Listed below are 7 crystals of space group Cm together with their effective electron mass, effective hole mass and band gap. These values were obtained from calculations with PBE+D4 performed in CP2K. Structural relaxation had been carried out separately, with PBEsol, prior to these calculations.

```
crystal       electron mass (mₑ)  hole mass (mₑ)  band gap (eV)
Cs2BrClO6                  1.029           2.808            4.0
K4Se5S                     0.452           1.673            0.7
AlGa5P4N2                  0.120           0.272            0.3
AlIn2P3                    0.112           0.217            1.3
AlGa4InAs2P4               0.095           0.201            1.2
Cd6TeSe2S3                 0.085           0.253            0.5
GaIn2P3                    0.070           0.151            0.8
```

The largest effective hole mass in the table was found for Cs2BrClO6 (2.808 mₑ), the smallest for GaIn2P3 (0.151 mₑ). The effective electron mass and the effective hole mass tended to rise together: where the effective electron mass was larger, the effective hole mass was usually larger as well. An exception to this tendency was AlIn2P3: its effective electron mass was larger than that of Cd6TeSe2S3 (0.112 mₑ against 0.085 mₑ), yet its effective hole mass was smaller (0.217 mₑ against 0.253 mₑ). A mean effective hole mass of 0.210 mₑ was found for the 4 crystals that contain phosphorus, and one of 1.578 mₑ for the rest.

Band gaps from PBE+D4 tend to be smaller than those found by measurement. Whether all of these crystals could be prepared was not shown by the calculations, and several existed only in theory.